Computed band gap, electron affinity and ionisation energy for films with (110) faces

The table lists the band gap, electron affinity and ionisation energy of 8 films with (110) faces, all calculated with HSE06 in VASP 6.6.1. Before these calculations, the crystal structures had been relaxed with PBE.

```
crystal         crystal structure    film  band gap (eV)  electron affinity (eV)  ionisation energy (eV)
GeSnO4(110)                I4_1md   9.4 Å           3.17                     6.1                     9.3
MgZn2O3(110)               Cmc2_1   9.7 Å           3.47                     3.4                     6.9
K6BrCl5(110)                 P2/m   7.9 Å           4.52                     1.7                     6.3
HgTe(110)             zinc blende   7.0 Å           1.33                     4.1                     5.4
PbS(110)                rock salt   8.5 Å           2.09                     3.1                     5.1
MgSnPb4S6(110)               P2/m  10.8 Å           1.18                     3.8                     5.0
BaTe(110)               rock salt  10.0 Å           2.33                     2.2                     4.5
ScAuSn(110)          half-Heusler   4.6 Å           0.76                     3.4                     4.2
```

Crystals with a higher ionisation energy tend to have a larger band gap as well. Compare GeSnO4(110) with K6BrCl5(110): the ionisation energy of GeSnO4(110), 9.3 eV, exceeds that of K6BrCl5(110), 6.3 eV, yet the band gap of GeSnO4(110), 3.17 eV, is smaller than the 4.52 eV of K6BrCl5(110). A further exception involves HgTe(110) and BaTe(110). The ionisation energy of HgTe(110) is higher than that of BaTe(110) (5.4 eV versus 4.5 eV), but the band gap of HgTe(110), at 1.33 eV, is smaller than the 2.33 eV of BaTe(110). At the top of the range in band gap stands K6BrCl5(110) with 4.52 eV. At the bottom stands ScAuSn(110) with 0.76 eV.